Calculated band gaps of crystals that contain caesium

This section reports the band gaps of 17 crystals that contain caesium. The values were computed at the r2SCAN level using GPAW. The crystal structures had been relaxed with PBE before these calculations. The mean atomic mass requires no calculation of the crystal. It is fixed by the composition.

```
crystal            structure  mean atomic mass (u)  band gap (eV)
Cs2BaHfS4              P-3m1                  88.7           0.00
Cs2BaZrS4              P-3m1                  77.8           0.00
CsInSO                  Pmm2                  73.9           0.63
CsReSe4             I4_1/amd                 105.8           0.71
Cs2AgBi                 Cmcm                 145.7           1.08
Cs2CdHgCl6             Fm-3m                  79.2           1.12
CsScTeSe                Pmm2                  96.1           1.64
Cs2AgSbCl6             Fm-3m                  70.8           1.69
CsCdCl3     cubic perovskite                  70.3           2.37
CsPbCl3     cubic perovskite                  89.3           2.52
CsInI2                 P-3m1                 125.4           2.68
CsGaS2                  C2/c                  66.7           3.53
CsAlSO                  Imma                  52.0           3.62
CsI                rock salt                 129.9           4.42
Cs4TlF5                 C2/m                  83.1           4.84
CsBr               CsCl type                 106.4           4.99
Cs2NaLuCl6             Fm-3m                  67.6           6.02
```

No clear trend connects the mean atomic mass with the band gap here.